Formation energy, Poisson's ratio, density and elastic constant C33 in crystals of space group P-62m from calculations

The table below gives the formation energy, Poisson's ratio, density and elastic constant C33 for 12 crystals of space group P-62m. All numbers come from r2SCAN calculations run in the unnamed code.

| crystal | formation energy (eV/atom) | Poisson's ratio | density (g/cm³) | C33 (GPa) |
|---|---|---|---|---|
| Mg3ZnIn2 | -0.0406 | 0.3722 | 4.7 | 92.8 |
| Fe6Ge2C | 0.0757 | 0.3225 | 8.2 | 277.3 |
| ThCs2F6 | -3.8700 | 0.3215 | 5.8 | 117.1 |
| ThNa2F6 | -3.8355 | 0.3150 | 5.6 | 158.6 |
| ThRb2F6 | -3.8801 | 0.3116 | 5.5 | 125.4 |
| ThK2F6 | -3.8950 | 0.3079 | 4.9 | 135.6 |
| Ta2WN3 | -0.9982 | 0.3058 | 14.5 | 641.9 |
| Fe6Ge2B | -0.1043 | 0.2956 | 8.0 | 253.4 |
| TaW2N3 | -0.5523 | 0.2824 | 15.8 | 781.0 |
| TaMo2N3 | -0.7171 | 0.2796 | 11.1 | 788.1 |
| Ta2VN3 | -1.3071 | 0.2544 | 11.7 | 700.3 |
| TaN | -1.3547 | 0.2479 | 14.2 | 697.3 |

Most crystals with a higher density also show a higher elastic constant C33. This does not have to hold for every pair. Comparing Ta2WN3 and TaMo2N3 shows an exception. The density is higher for Ta2WN3 (14.5 g/cm³) than for TaMo2N3 (11.1 g/cm³). The elastic constant C33, however, is lower for Ta2WN3 (641.9 GPa) than for TaMo2N3 (788.1 GPa). The series ThNa2F6 158.6 GPa, ThK2F6 135.6 GPa, ThRb2F6 125.4 GPa, ThCs2F6 117.1 GPa follows one group of the periodic table downward. The elastic constant C33 becomes smaller at every step. The elastic constant C33 ranges from 92.8 GPa for Mg3ZnIn2 to 788.1 GPa for TaMo2N3. A mean elastic constant C33 of 721.7 GPa is found for the 5 crystals that contain tantalum. The remaining crystals give a mean of 165.7 GPa.